Here we give the ionisation energy, minimum direct gap and electron affinity of 15 films that contain oxygen. The values come from PBEsol calculations in the unnamed plane-wave code.

| crystal | crystal structure | film | ionisation energy (eV) | minimum direct gap (eV) | electron affinity (eV) |
|---|---|---|---|---|---|
| Si2N2O(110) | Cmc2_1 | 4.7 Å | 6.82 | 3.6 | 3.432 |
| La2O3(0001) | P-3m1 | 6.0 Å | 5.62 | 4.0 | 1.695 |
| ZrTiO4(100) | I-4m2 | 7.8 Å | 6.82 | 3.3 | 3.805 |
| Cu2O(111) | Pn-3m | 7.3 Å | 4.87 | 0.6 | 4.261 |
| BeO(110) | P4_2/mnm | 8.2 Å | 7.13 | 5.4 | 1.761 |
| CsRbO2(100) | Imm2 | 6.3 Å | 1.94 | 0.7 | 1.266 |
| LiInO2(100) | I4_1/amd | 8.7 Å | 5.57 | 2.1 | 3.646 |
| CdTiO3(10-11) | R-3 | 4.3 Å | 5.92 | 2.7 | 3.526 |
| BiVO4(100) | P4/nbm | 11.2 Å | 7.08 | 1.7 | 5.372 |
| In2Ag3BiO6(010) | C2/m | 10.2 Å | 5.15 | 1.7 | 3.569 |
| TiWO5(100) | Pmn2_1 | 5.7 Å | 7.05 | 2.3 | 5.396 |
| Sc2InCu3O6(11-20) | – | 10 Å, In at the surface | 4.54 | 1.1 | 3.562 |
| Mg3ZnO4(110) | P4/mmm | 4.2 Å | 4.89 | 2.8 | 2.558 |
| SiO2(100) | P4_12_12 | 5.0 Å | 8.57 | 5.8 | 2.827 |
| Cd2H2BrClO2(11-20) | P3m1 | 7.4 Å | 7.07 | 2.8 | 4.257 |

The table shows a trend. When the ionisation energy is higher, the minimum direct gap is mostly larger too. Compare BiVO4(100) and La2O3(0001): ionisation energy 7.08 eV and 5.62 eV, minimum direct gap 1.7 eV and 4.0 eV. Here the crystal with the higher ionisation energy has the smaller minimum direct gap, against the trend. Split the table in two. The 3 crystals that contain indium have a mean minimum direct gap of 1.6 eV. The remaining ones average 3.0 eV.